Comparison of minimum direct gap and volume per atom across crystals of space group Imma

The table lists the minimum direct gap and volume per atom of 7 crystals of space group Imma, calculated with r2SCAN in GPAW.

| crystal | minimum direct gap (eV) | volume per atom (Å³) |
|---|---|---|
| CaTiO3 | 2.71 | 11.264 |
| SrTiO3 | 2.32 | 11.986 |
| TiSnO3 | 0.79 | 12.079 |
| PbTiO3 | 1.84 | 12.219 |
| ZnSnO2 | 2.14 | 17.211 |
| Ca3SiO | 0.35 | 20.884 |
| HfSnS4 | 0.77 | 23.535 |

The volume per atom and the minimum direct gap broadly move in opposite directions across the table. Compare ZnSnO2 and TiSnO3. The volume per atom is larger for ZnSnO2 (17.211 Å³) than for TiSnO3 (12.079 Å³), while the minimum direct gap is larger for ZnSnO2 (2.14 eV) than for TiSnO3 (0.79 eV).